In the following table, 15 crystals of three elements are compared by their shear modulus and elastic constant C12, each value calculated with PBEsol in VASP.

| crystal | structure | shear modulus (GPa) | C12 (GPa) |
|---|---|---|---|
| Ta2NbN3 | R32 | 246 | 221.8 |
| In3BiO6 | R3 | 53 | 141.3 |
| SrNiO2 | P4/mmm | 73 | 137.0 |
| NiRuSi4 | R-3m | 41 | 134.6 |
| Zr2NiAg | P4/mmm | 32 | 107.0 |
| MgSiN2 | R3m | 81 | 106.3 |
| GeSnO2 | P4mm | 28 | 103.6 |
| MgSiN2 | I-42d | 97 | 98.0 |
| Mg2GeO4 | I-42d | 35 | 72.2 |
| GaAl3As4 | R3m | 40 | 45.0 |
| In2BiAs | I-42d | 19 | 35.4 |
| La2I3Br3 | P-6 | 15 | 13.8 |
| CsK2P | Heusler | 9 | 12.7 |
| Cs2RbI3 | I4/mmm | 5 | 11.8 |
| K5Sr2Bi3 | I4/mmm | 9 | 10.9 |

On the whole, a higher shear modulus goes with a higher elastic constant C12 in this table. MgSiN2 (I-42d) and NiRuSi4 run against this tendency: the shear modulus of MgSiN2 (I-42d) is higher (97 GPa against 41 GPa), yet its elastic constant C12 is lower (98.0 GPa against 134.6 GPa).